# A look at band gap and effective hole mass in crystals that contain lithium

Using FLEUR MaX-R8.1 and LDA, we calculated the band gap and effective hole mass for 19 crystals that contain lithium, and the table shows the results. For the geometry, an earlier relaxation with PBEsol was used. Mean atomic masses need no calculations of this kind, since the formula fixes them.

```
crystal            band gap (eV)  mean atomic mass (u)  hole mass (mₑ)
BaLiBi (P-6m2)             0.319                   118             0.1
BaLiBi (P6_3/mmc)          0.433                   118             0.1
LiInS2 (P3m1)              0.523                    46             0.7
NaLi5Bi2 (P3m1)            0.535                    59             0.2
Li3P (P6_3/mmc)            0.586                    13             0.7
BaLiAs (P6_3/mmc)          0.782                    73             0.2
NaLi5As2 (P3m1)            0.799                    26             0.4
LiCoO2 (R-3m)              0.908                    24             3.9
Li4PH (I4_1/a)             1.071                    10             1.3
Li3N (P6/mmm)              1.124                     9             1.3
CaLiP (P-62m)              1.229                    26             0.3
LiScS2 (R-3m)              1.276                    29             0.5
Rb3LiI4 (Pm-3m)            3.107                    96             0.9
LiYO2 (P6_3/mmc)           3.325                    32             1.3
Li6IBrCl4 (Cmmm)           4.854                    33             0.8
LiBr (rock salt)           4.860                    43             1.0
Li3Al2GaO6 (C2/m)          5.164                    20             1.3
LiZnAlF6 (P312)            5.597                    24             2.0
LiCl (rock salt)           6.218                    21             1.3
```

Among the 3 crystals that contain oxygen, the mean effective hole mass is 2.2 mₑ. The remaining crystals average 0.7 mₑ. Look down the table and a trend appears: crystals whose effective hole mass is larger usually have a band gap that is larger. Not every crystal fits. LiCoO2 has an effective hole mass of 3.9 mₑ and Li6IBrCl4 one of 0.8 mₑ, so the effective hole mass of LiCoO2 is larger. Yet the band gap of LiCoO2 is smaller: 0.908 eV against 4.854 eV.